Point defects in crystals that contain vanadium, with computed distance to the site's neighbours and change in volume per atom

Calculations with PET-OMat-S in UPET were carried out for 11 point defects in crystals that contain vanadium, and the resulting distance to the site's neighbours and change in volume per atom are tabulated below.

| crystal | crystal structure | defect | mean distance to neighbours (Å) | change in volume (%) |
|---|---|---|---|---|
| VSiC2 | P3m1 | 12.5% Bi | 2.38 | 3.75 |
| Li7VAs4 | C2/c | Te-doped, cell of 24 atoms | 2.76 | 3.37 |
| V2CoNiSi2 | P-4m2 | Nb-doped, cell of 24 atoms | 2.63 | 1.69 |
| VBO4 | I-4 | F-doped, cell of 24 atoms | 1.60 | 1.51 |
| Zr2VN3 | P-3m1 | 12.5% Sn | 2.24 | 1.07 |
| VInCd2As4 | I-4 | Tl-doped, cell of 32 atoms | 2.77 | 0.71 |
| V3Co | Pm-3n | Fe-doped, cell of 32 atoms | 2.59 | -0.01 |
| Hf2NbVC4 | Pmmm | 12.5% N | 2.28 | -0.34 |
| Ta2VSi3C6 | P3m1 | 16.7% N | 1.94 | -1.44 |
| TaVC2 | I4_1/amd | Mn-doped, cell of 32 atoms | 2.12 | -1.45 |
| VGe3 | Pm-3n | 16.7% Si | 2.92 | -2.79 |

If the crystals are sorted by change in volume per atom, the values of distance to the site's neighbours show no recognisable trend. At one end of the range lies VSiC2 with 12.5% Bi, whose change in volume per atom of 3.75 % is the largest in the table. At the other end lies VGe3 with 16.7% Si, with -2.79 %.